Lattice parameter a, maximum zone-centre phonon frequency without LO shift and Poisson's ratio in a set of crystals with the wurtzite structure

The table below lists the lattice parameter a, maximum zone-centre phonon frequency without LO shift and Poisson's ratio of 6 crystals with the wurtzite structure, all calculated with PBEsol+D3(BJ) in SIESTA.

| crystal | a (Å) | max. phonon at Γ, no LO shift (cm⁻¹) | Poisson's ratio |
|---|---|---|---|
| GaAs | 3.981 | 275 | 0.2531 |
| GaP | 3.824 | 382 | 0.2522 |
| ZnTe | 4.281 | 201 | 0.3365 |
| InAs | 4.282 | 224 | 0.3130 |
| InP | 4.135 | 340 | 0.3022 |
| GaN | 3.177 | 694 | 0.2680 |

On the whole, crystals with a larger lattice parameter a also have a higher Poisson's ratio, though the pattern is not without exceptions. One exception is GaAs compared with GaN. Although the lattice parameter a of GaAs is larger, at 3.981 Å against 3.177 Å, its Poisson's ratio of 0.2531 is lower than the 0.2680 of GaN. If we change only one element and move it down its group, the Poisson's ratio does not change in one direction: GaN 0.2680, GaP 0.2522, GaAs 0.2531.